## Calculated density and mean nearest-neighbour distance for crystals of the CsCl type

Here you will find calculated values of the density and mean nearest-neighbour distance for 17 crystals of the CsCl type. The calculations were done with PBE+D3(BJ) in CP2K. The mean atomic mass in the table is not a result of the calculations. It follows directly from the chemical formula.

| crystal | mean atomic mass (u) | density (g/cm³) | mean nearest-neighbour distance (Å) |
|---|---|---|---|
| CsCl | 84.18 | 3.966 | 3.58 |
| CaMg | 32.19 | 1.738 | 3.42 |
| LaMg | 81.61 | 4.426 | 3.41 |
| RbCl | 60.46 | 3.303 | 3.41 |
| CaTl | 122.23 | 7.207 | 3.32 |
| KCl | 37.27 | 2.333 | 3.25 |
| TlAg | 156.12 | 11.601 | 3.07 |
| LiPb | 107.07 | 8.213 | 3.04 |
| InAu | 155.89 | 12.660 | 2.98 |
| AgCl | 71.66 | 6.174 | 2.93 |
| LiMg | 15.62 | 1.355 | 2.92 |
| CdAu | 154.69 | 13.856 | 2.89 |
| MgAg | 66.09 | 6.173 | 2.85 |
| CuCl | 49.50 | 5.266 | 2.73 |
| ZnAu | 131.18 | 14.074 | 2.72 |
| ZnAg | 86.62 | 9.395 | 2.71 |
| LiAu | 101.95 | 12.067 | 2.63 |

There is a tendency, with some exceptions, for the mean atomic mass to be higher in crystals where the density is higher. MgAg and CsCl go against this tendency. The density of MgAg (6.173 g/cm³) is higher than that of CsCl (3.966 g/cm³), yet its mean atomic mass (66.09 u) is lower than the mean atomic mass of CsCl (84.18 u). Although the atoms of CsCl are heavier, CsCl has the lower density. This is because each atom occupies more space: 35.2 Å³, compared with 17.8 Å³ in MgAg. If the table is split into the 4 crystals that contain gold and the rest, the mean density is 13.164 g/cm³ for the first group and 5.473 g/cm³ for the second.